### Density, formation energy and lattice parameter a computed for a set of crystals of the CsCl type that contain rhodium

The density, formation energy and lattice parameter a given here for 7 crystals of the CsCl type that contain rhodium are results of PET-MAD-S 1.6 calculations run in UPET. The mean atomic mass is given by the composition and needs no calculation.

| crystal | density (g/cm³) | mean atomic mass (u) | formation energy (eV/atom) | a (Å) |
|---|---|---|---|---|
| AlRh | 8.1 | 65 | -1.169 | 2.981 |
| GaRh | 10.6 | 86 | -0.744 | 2.997 |
| MgRh | 7.2 | 64 | -0.484 | 3.087 |
| TiRh | 8.5 | 75 | -0.791 | 3.094 |
| InRh | 11.0 | 109 | -0.524 | 3.207 |
| ZrRh | 9.0 | 97 | -0.810 | 3.299 |
| YRh | 8.0 | 96 | -0.909 | 3.415 |

A larger lattice parameter a mostly goes with a higher mean atomic mass in this table. An exception appears when YRh is compared with InRh. With a lattice parameter a of 3.415 Å against 3.207 Å, YRh has the larger lattice parameter a, while its mean atomic mass (96 u) is lower than that of InRh (109 u). The values of lattice parameter a span from 3.415 Å for YRh down to 2.981 Å for AlRh.